Calculated values of degree of spin polarisation near the Fermi level, density of states near the Fermi level and net spin moment per atom for crystals of space group P2/m that contain platinum

We calculate the degree of spin polarisation near the Fermi level, density of states near the Fermi level and net spin moment per atom of 6 crystals of space group P2/m that contain platinum with PBE in FLEUR MaX-R8.1, and the table below gives the results. We add the mean atomic mass from the formula. It is not a result of the calculations.

\begin{tabular}{lrrrr}
\hline
crystal & degree of spin polarisation (\%) & DOS within 0.2 eV of the Fermi level (states/eV per atom) & net moment per atom (μB) & mean atomic mass (u) \\
\hline
Fe2NiPt & 57.83 & 0.88 & 1.6 & 91.4 \\
Fe2Ni2PdPt & 57.01 & 0.86 & 1.3 & 88.4 \\
Ni3Pt & 55.58 & 1.40 & 0.5 & 92.8 \\
Fe3Co2Pt & 51.70 & 0.73 & 2.0 & 80.1 \\
Mn5Pd3Pt2 & 34.78 & 0.41 & 2.2 & 98.4 \\
Mn3Co2Pt5 & 16.18 & 0.82 & 1.7 & 125.8 \\
\hline
\end{tabular}

Fe2NiPt has the highest degree of spin polarisation near the Fermi level in the table, 57.83 %, and Mn3Co2Pt5 has the lowest degree of spin polarisation near the Fermi level, 16.18 %. In most cases, a higher degree of spin polarisation near the Fermi level goes with a higher density of states near the Fermi level. Fe2NiPt and Ni3Pt go against this tendency: Fe2NiPt has the higher degree of spin polarisation near the Fermi level (57.83 % against 55.58 %), yet its density of states near the Fermi level is lower, 0.88 states/eV per atom against 1.40 states/eV per atom. Averaged over the 3 crystals that contain nickel, the degree of spin polarisation near the Fermi level is 56.81 %, against 34.22 % for the remaining crystals.